Calculated electronic permittivity, density and birefringence of crystals that contain potassium

The table reports electronic permittivity, density and birefringence for 7 crystals that contain potassium. These values were not measured but calculated, with r2SCAN in the unnamed plane-wave code.

```
crystal            structure  electronic relative permittivity  density (g/cm³)  birefringence, extraordinary less ordinary index
KBr                rock salt                               2.4            2.738                                             0.000
KMgF3       cubic perovskite                               2.0            3.169                                             0.000
CsKAgSbCl6             F-43m                               4.0            3.376                                             0.000
KCl                rock salt                               2.2            1.987                                             0.000
K2Na3F5               I4/mmm                               1.9            2.651                                            -0.011
KBrO3                    R3m                               2.8            3.279                                            -0.133
KSn2Cl5               I4/mcm                               3.8            3.327                                            -0.247
```

The density is highest for CsKAgSbCl6 (3.376 g/cm³) and lowest for KCl (1.987 g/cm³). In most cases, the electronic permittivity is higher where the density is higher. The tendency does not hold for KMgF3 and KBr. With a density of 3.169 g/cm³, KMgF3 exceeds KBr (2.738 g/cm³), but its electronic permittivity, 2.0, is lower than that of KBr, 2.4. For KBrO3 and KSn2Cl5, the density is almost identical (3.279 g/cm³ against 3.327 g/cm³), whereas the electronic permittivity differs clearly (2.8 against 3.8).